# Calculated density, electronic permittivity and birefringence for crystals that contain caesium

We calculate the density, electronic permittivity and birefringence of 8 crystals that contain caesium with LDA in VASP 6.6.1 and collect the values in the table below.

```
crystal            structure  density (g/cm³)  electronic relative permittivity  birefringence, extraordinary less ordinary index
CsCdF3      cubic perovskite            5.920                             2.746                                              0.00
Cs2CdSe2O6              R-3m            5.452                             3.549                                             -0.15
Cs4WTeO6                  P3            5.203                             3.357                                              0.10
Cs2RbYF6               Fm-3m            4.447                             2.316                                              0.00
CsICl2                  R-3m            4.372                             3.888                                              0.51
CsHF2                 I4/mcm            4.333                             2.276                                              0.01
CsKH2F4                 I422            3.518                             2.139                                             -0.01
CsCaH3      cubic perovskite            3.267                             3.845                                              0.00
```

The density and the electronic permittivity show no clear relation in this table. The density ranges from 3.267 g/cm³ for CsCaH3 to 5.920 g/cm³ for CsCdF3.